The following table gives calculated minimum direct gaps for 6 crystals of space group Cmc2_1. The calculations used LDA and were carried out with Quantum ESPRESSO 7.5. Prior to these calculations, all structures had been relaxed using PBEsol. Mean atomic masses are derived from the formulas and do not depend on the calculations.

| crystal | minimum direct gap (eV) | mean atomic mass (u) |
|---|---|---|
| Cs2Te3 | 0.5 | 129.72 |
| Cs2Se3 | 0.8 | 100.55 |
| Cs2S3 | 1.3 | 72.40 |
| Si2SnC3 | 2.5 | 35.15 |
| Na2GeO3 | 3.2 | 27.77 |
| NaSi2N3 | 4.3 | 20.20 |

NaSi2N3 shows the largest minimum direct gap in the set, 4.3 eV, while Cs2Te3 shows the smallest, 0.5 eV. In this set, the order given by the mean atomic mass is the complete reversal of the order given by the minimum direct gap.

The mean minimum direct gap is 0.9 eV for the 3 crystals that contain caesium and 3.3 eV for the rest of the table. For Cs2S3 1.3 eV, Cs2Se3 0.8 eV, Cs2Te3 0.5 eV, where one element descends its group, every step brings a decrease in the minimum direct gap.